Calculations with MACE-MPA-0 in MACE provide the elastic constant C11, elastic constant C12 and mean nearest-neighbour distance of the 10 crystals with the fluorite structure compiled below.

| crystal | C11 (GPa) | C12 (GPa) | mean nearest-neighbour distance (Å) |
|---|---|---|---|
| SrI2 | 52 | 10.5 | 3.486 |
| SrBr2 | 58 | 12.8 | 3.222 |
| SrCl2 | 72 | 19.8 | 3.044 |
| AuSb2 | 84 | 68.2 | 2.964 |
| ZrSe2 | 106 | 63.0 | 2.853 |
| BaF2 | 86 | 40.9 | 2.729 |
| NiPt2 | 198 | 164.4 | 2.499 |
| RuSi2 | 122 | 171.8 | 2.460 |
| CoCu2 | 95 | 84.8 | 2.424 |
| CdF2 | 150 | 56.0 | 2.378 |

In most cases, the elastic constant C11 is lower where the mean nearest-neighbour distance is larger. Comparing NiPt2 with CoCu2 gives a counterexample. The mean nearest-neighbour distance of NiPt2 (2.499 Å) exceeds that of CoCu2 (2.424 Å), while the elastic constant C11 of NiPt2 (198 GPa) is higher than that of CoCu2 (95 GPa). For SrCl2 3.044 Å, SrBr2 3.222 Å, SrI2 3.486 Å, which differ only in one element taken down a group, the mean nearest-neighbour distance grows steadily. For NiPt2 and RuSi2, the mean nearest-neighbour distance is almost the same (2.499 Å versus 2.460 Å), whereas the elastic constant C11 differs distinctly (198 GPa versus 122 GPa). The mean nearest-neighbour distance ranges from 2.378 Å for CdF2 to 3.486 Å for SrI2.